The table lists the defect formation energy, maximum shift of a host atom and outward shift of the neighbours of 13 point defects in crystals that contain tin, calculated with PBEsol in GPAW.

```
crystal,crystal structure,defect,defect formation energy (eV),max. shift of a host atom (Å),mean outward shift of neighbours (Å)
Si4Ge3Sn2C3,P3m1,"Sn-on-Si antisite (site 1 of 4), cell of 36 atoms",0.9,0.18,0.176
Hf2Sn2SeS7,Cm,"S vacancy (site 3 of 5), cell of 23 atoms",2.0,0.47,0.160
CsRbSnI6,F-43m,"Cs-on-Rb antisite, cell of 36 atoms",-0.3,0.02,0.021
Nb6InSn,Pm-3,"In-on-Sn antisite, cell of 32 atoms",0.8,0.01,0.012
Nb4Co4Sn3Pb,P-43m,"Co vacancy, cell of 23 atoms",2.9,0.13,-0.044
SnPbTeS,R3m,"S vacancy, cell of 27 atoms",2.0,0.15,-0.081
SnSeS,R3m,"S-on-Sn antisite (site 1 of 2), cell of 24 atoms",2.4,0.15,-0.098
SiGe7Sn4,P3m1,"Ge-on-Sn antisite (site 1 of 4), cell of 36 atoms",-0.1,0.16,-0.133
GeSn3O8,Cmmm,"O vacancy (site 2 of 3), cell of 23 atoms",4.1,0.61,-0.154
Si3Ge2Sn,P3m1,"Si vacancy (next to 1 Si and 3 Sn), cell of 23 atoms",1.2,0.56,-0.385
Si4Ge3Sn,Pmm2,"Sn vacancy, cell of 31 atoms",2.7,0.66,-0.448
SiGe2Sn,R3m,"Sn vacancy, cell of 27 atoms",1.8,0.69,-0.541
Si5Ge7Sn2,Imm2,"Sn vacancy, cell of 27 atoms",2.1,0.76,-0.551
```

The maximum shift of a host atom and the outward shift of the neighbours largely run in opposite directions: the larger the outward shift of the neighbours, the smaller the maximum shift of a host atom in most cases. An exception to this tendency is the Sn-on-Si antisite in Si4Ge3Sn2C3: its outward shift of the neighbours is larger than that of the Co vacancy in Nb4Co4Sn3Pb (0.176 Å against −0.044 Å), yet its maximum shift of a host atom is larger (0.18 Å against 0.13 Å).

Likewise, a larger outward shift of the neighbours is obtained for the S vacancy in Hf2Sn2SeS7 than for the S vacancy in SnPbTeS (0.160 Å against −0.081 Å), while the maximum shift of a host atom of the S vacancy in Hf2Sn2SeS7, at 0.47 Å, is larger than the 0.15 Å computed for the S vacancy in SnPbTeS. At the upper end of the range of maximum shift of a host atom lies the Sn vacancy in Si5Ge7Sn2 with 0.76 Å. At the lower end lies the In-on-Sn antisite in Nb6InSn with 0.01 Å. Of the crystals listed, 7 contain germanium. Their mean maximum shift of a host atom is 0.52 Å, against 0.15 Å for the remaining entries.

Defects are modelled as neutral. The atoms added or removed are exchanged with the pure elements in the energies given.